### A table of calculated formation energy and volume per atom for crystals that contain nitrogen

Using Quantum ESPRESSO 7.5 and PBE, we determined the formation energy and volume per atom of 10 crystals that contain nitrogen. The table summarizes these results. The mean atomic mass in the table was obtained directly from the formula and not from the calculations.

```
crystal,structure,mean atomic mass (u),formation energy (eV/atom),volume per atom (Å³)
SrZnNF,P4/nmm,46.5,-1.52,14.66
B3AsN2,I-4m2,22.6,-0.17,8.29
WMoN2,Pmm2,77.0,-0.22,10.27
ZrHf2N2,R3m,95.2,-1.45,14.22
TaMoCN,P3m1,75.7,-0.44,10.77
Ag6AsNO8,P23,54.0,-0.25,14.20
Nb2SiN,Amm2,57.0,-0.47,14.24
ZrSi5N8,I-4,24.6,-0.95,10.73
AlIn2N3,I-4m2,49.8,-0.34,14.01
HfSiGe3SnN8,Pm,46.8,-0.29,13.75
```

In general, a larger volume per atom went together with a lower formation energy, although not in every case. The tendency did not hold for Ag6AsNO8 compared with ZrSi5N8: with a larger volume per atom (14.20 Å³ against 10.73 Å³), Ag6AsNO8 had a higher formation energy, −0.25 eV/atom against −0.95 eV/atom. A close match in volume per atom between ZrHf2N2 (14.22 Å³) and Nb2SiN (14.24 Å³) was not reflected in the formation energy, which was −1.45 eV/atom and −0.47 eV/atom, respectively.